This table brings together 7 crystals that contain titanium and their Young's modulus and minimum optical phonon frequency. The numbers come from PET-OMAD-S calculations run in UPET.

| crystal | Young's modulus (GPa) | min. optical phonon at Γ (cm⁻¹) |
|---|---|---|
| Ti3InGe (Pm-3m) | 76.5 | -91 |
| Hf3TiCN3 (P4mm) | 404.7 | 104 |
| ZrTiPd2Si4 (Pm) | 102.5 | 78 |
| Ti6ZnSn (P-6m2) | 163.8 | 119 |
| Ti2Fe (I4/mcm) | 71.3 | 131 |
| ZrTiW2C4 (C2/m) | 441.0 | 122 |
| ZrTi2W3N6 (P3m1) | 485.1 | 75 |

No crystal here goes above the minimum optical phonon frequency of Ti2Fe, which is 131 cm⁻¹, or below that of Ti3InGe, which is -91 cm⁻¹. Knowing the Young's modulus of a crystal here tells you little about its minimum optical phonon frequency. The phonon table uses negative numbers for imaginary frequencies. Any such value shows that this form of the structure is not stable.